Computed formation energy, mean nearest-neighbour distance and density for crystals that contain tin

The table below lists the formation energy, mean nearest-neighbour distance and density of 10 crystals that contain tin, as calculated with PBE in Quantum ESPRESSO. The mean atomic mass given in the table was not a result of the calculations but followed from the chemical formula.

```
crystal	formation energy (eV/atom)	mean atomic mass (u)	mean nearest-neighbour distance (Å)	density (g/cm³)
In7Au4Sn (P-43m)	-0.23	143	2.8857	9.58
Li2AgSn (F-43m)	-0.38	60	2.8569	5.56
SnS (Pnma)	-0.46	75	2.6564	4.88
HfNiSn (half-Heusler)	-0.62	119	2.6526	10.28
Ni4CuAgSn2 (P4/mmm)	-0.07	80	2.6142	9.46
Si3Ge2Sn5 (R3m)	0.12	82	2.5584	4.75
Si4Ge7Sn3 (R3m)	0.09	70	2.4951	4.60
Sn2Sb2O7 (Fd-3m)	-1.29	54	2.1455	6.53
MgCd2SnO4 (Amm2)	-1.34	54	2.0740	5.74
SnSiO4 (P-42_1m)	-1.96	35	1.8451	5.73
```

The table showed a tendency for the mean nearest-neighbour distance to be larger in crystals where the mean atomic mass was higher. One exception was Si3Ge2Sn5, whose mean atomic mass of 82 u was higher than the 60 u of Li2AgSn, while its mean nearest-neighbour distance, 2.5584 Å, was smaller than that of Li2AgSn, 2.8569 Å. No crystal in the table exceeded In7Au4Sn in mean nearest-neighbour distance (2.8857 Å), and none fell below SnSiO4 (1.8451 Å).